# Change in volume per atom, distance to the site's neighbours and substitution energy: results for antimony-doped crystals

For 10 antimony-doped crystals, change in volume per atom, distance to the site's neighbours and substitution energy were calculated with PET-OMat-S using UPET 0.3.1. The results are listed below.

| crystal | crystal structure | defect | change in volume (%) | mean distance to neighbours (Å) | substitution energy (eV) |
|---|---|---|---|---|---|
| MgZn2Cd2O5 | R3m | Sb-doped, cell of 30 atoms | 0.333 | 2.153 | 0.488 |
| Si2Ge3Sn | Imm2 | Sb-doped, +2.4% biaxial strain in the (001) plane, cell of 30 atoms | 1.085 | 2.730 | 0.423 |
| Ga2HgSe4 | I-4 | Sb-doped, cell of 35 atoms | 1.226 | 2.680 | 1.618 |
| MgSe | wurtzite | Sb-doped, cell of 48 atoms | 1.345 | 2.722 | 2.987 |
| Si9Ge | I-4 | Sb-doped, cell of 30 atoms | 1.863 | 2.589 | 0.936 |
| Al5In3P8 | Cm | Sb-doped, cell of 32 atoms | 2.322 | 2.643 | 1.122 |
| WMoN2 | Pmc2_1 | Sb-doped, cell of 32 atoms | 2.397 | 2.368 | 5.169 |
| Ba2TiNbO6 | P4/mmm | Sb-doped, cell of 40 atoms | 4.361 | 2.240 | 5.706 |
| SrSiO3 | cubic perovskite | Sb-doped, cell of 40 atoms | 6.106 | 2.050 | 4.910 |
| MnS | R-3m | Sb-doped, cell of 28 atoms | 10.036 | 2.682 | 1.996 |

- The largest change in volume per atom in the table belongs to Sb-doped MnS at 10.036 %, the smallest to Sb-doped MgZn2Cd2O5 at 0.333 %.
- Substitution energy generally follows change in volume per atom: crystals whose change in volume per atom is larger mostly have a higher substitution energy.
- Sb-doped MnS and Sb-doped WMoN2 do not fit this pattern. Change in volume per atom is larger for Sb-doped MnS (10.036 % against 2.397 %), while its substitution energy is lower (1.996 eV against 5.169 eV).

Defect energies are given for neutral defects, with atoms exchanged with the pure elements.